**Crystals of space group P-3m1: Debye temperature, volume per atom, longitudinal speed of sound and elastic constant C33**

This table contains the Debye temperature, volume per atom, longitudinal speed of sound and elastic constant C33 of 10 crystals of space group P-3m1. All values were obtained from calculations with PET-OMat-S in UPET 0.3.1.

```
crystal     elastic Debye temperature (K)  volume per atom (Å³)  longitudinal speed of sound (km/s)  C33 (GPa)
Nb2N3                                 729                  10.7                                8.56        682
ZrHf3Al4N8                            657                  10.5                                7.30        693
Ta2MoC3                               550                  11.0                                6.58        481
Co2Ni9Pt                              443                  11.3                                5.58        367
Mn2Fe                                 427                  11.1                                5.26        311
Al2PdSi2                              347                  17.4                                5.56        113
In2Cu9Sn                              261                  14.4                                4.11        178
Mg3Sb2                                215                  26.5                                3.94         67
CrCuTe2                               179                  21.6                                3.48         75
Ga2PbH2                               157                  16.3                                2.73         37
```

The volume per atom ranges from 10.5 Å³ for ZrHf3Al4N8 to 26.5 Å³ for Mg3Sb2. On the whole, the elastic constant C33 is lower where the volume per atom is larger. CrCuTe2 departs from this tendency: its volume per atom is larger than that of Ga2PbH2 (21.6 Å³ against 16.3 Å³), yet its elastic constant C33 is higher (75 GPa against 37 GPa).